The calculations used WC as implemented in FLEUR MaX-R8.1. They were carried out for 16 crystals that contain oxygen. The table gives the resulting band gaps. Structures were not relaxed in this step. They had been relaxed beforehand with PBE. The column of mean atomic mass was not calculated. It is derived from each formula.

```json
[
  {"crystal": "SiO2 (rutile)", "band gap (eV)": 4.999, "mean atomic mass (u)": 20.03},
  {"crystal": "LaScAl2O6 (P-3m1)", "band gap (eV)": 3.406, "mean atomic mass (u)": 33.38},
  {"crystal": "Sr2HfSnO6 (P4/m)", "band gap (eV)": 3.181, "mean atomic mass (u)": 56.84},
  {"crystal": "Si3SnO8 (P2/m)", "band gap (eV)": 2.696, "mean atomic mass (u)": 27.58},
  {"crystal": "Ca2SnO4 (Pbam)", "band gap (eV)": 2.654, "mean atomic mass (u)": 37.55},
  {"crystal": "Na3IO (Pm-3m)", "band gap (eV)": 1.955, "mean atomic mass (u)": 42.37},
  {"crystal": "TiGeO4 (Cmmm)", "band gap (eV)": 1.149, "mean atomic mass (u)": 30.75},
  {"crystal": "MgZn5O6 (P-4m2)", "band gap (eV)": 0.860, "mean atomic mass (u)": 37.27},
  {"crystal": "BaSr2Sn3O9 (P4/mmm)", "band gap (eV)": 0.733, "mean atomic mass (u)": 54.18},
  {"crystal": "Ga2InCuO4 (P-6m2)", "band gap (eV)": 0.000, "mean atomic mass (u)": 47.73},
  {"crystal": "MnPdO2 (P4/mmm)", "band gap (eV)": 0.000, "mean atomic mass (u)": 48.34},
  {"crystal": "HfNbO4 (P-4m2)", "band gap (eV)": 0.000, "mean atomic mass (u)": 55.90},
  {"crystal": "Zn6SnPbO2 (Fm-3m)", "band gap (eV)": 0.000, "mean atomic mass (u)": 75.02},
  {"crystal": "RuO2 (rutile)", "band gap (eV)": 0.000, "mean atomic mass (u)": 44.36},
  {"crystal": "Nd2SbO2 (I4/mmm)", "band gap (eV)": 0.000, "mean atomic mass (u)": 88.45},
  {"crystal": "BaRuO3 (cubic perovskite)", "band gap (eV)": 0.000, "mean atomic mass (u)": 57.28}
]
```

The table shows a tendency. A larger band gap usually comes with a lower mean atomic mass. Sr2HfSnO6 and MgZn5O6 go against this tendency. Sr2HfSnO6 has the larger band gap, 3.181 eV against 0.860 eV. Yet its mean atomic mass is higher, 56.84 u against 37.27 u. A further counterexample is BaSr2Sn3O9 compared with RuO2. The band gap of BaSr2Sn3O9 is 0.733 eV. The band gap of RuO2 is 0.000 eV. Even so, the mean atomic mass of BaSr2Sn3O9 is higher: 54.18 u for BaSr2Sn3O9 against 44.36 u for RuO2. The band gaps here come from WC. They are usually smaller than measured band gaps.